Crystals that contain zirconium, calculated formation energy and volume per atom

Each row gives formation energy and volume per atom for one of 12 crystals that contain zirconium. The numbers were calculated with PET-OMAD-S, using UPET 0.3.1.

| crystal | formation energy (eV/atom) | volume per atom (Å³) |
|---|---|---|
| Lu3ZrSe4 (Pm-3m) | -1.39 | 21.21 |
| Zr4CN3 (C2/m) | -1.75 | 12.02 |
| Zr2Al3C4 (P6_3/mmc) | -0.52 | 11.85 |
| Zr2SN2 (P6_3/mmc) | -1.88 | 14.22 |
| ZrHfCN (I-4m2) | -1.54 | 12.02 |
| ZrIn2S2N2 (P-6m2) | -0.47 | 17.49 |
| Zr2Rh (I4/mcm) | -0.57 | 19.15 |
| Lu2ZrS2N2 (P-6m2) | -1.47 | 17.57 |
| Zr2TiC3 (Immm) | -0.87 | 11.83 |
| ZrAl2 (Fddd) | -0.28 | 18.45 |
| Zr3HfSe8 (P-43m) | -1.10 | 23.30 |
| ZrSi5C6 (P3m1) | -0.13 | 11.26 |

Sorting by volume per atom does not bring any clear order into the formation energy.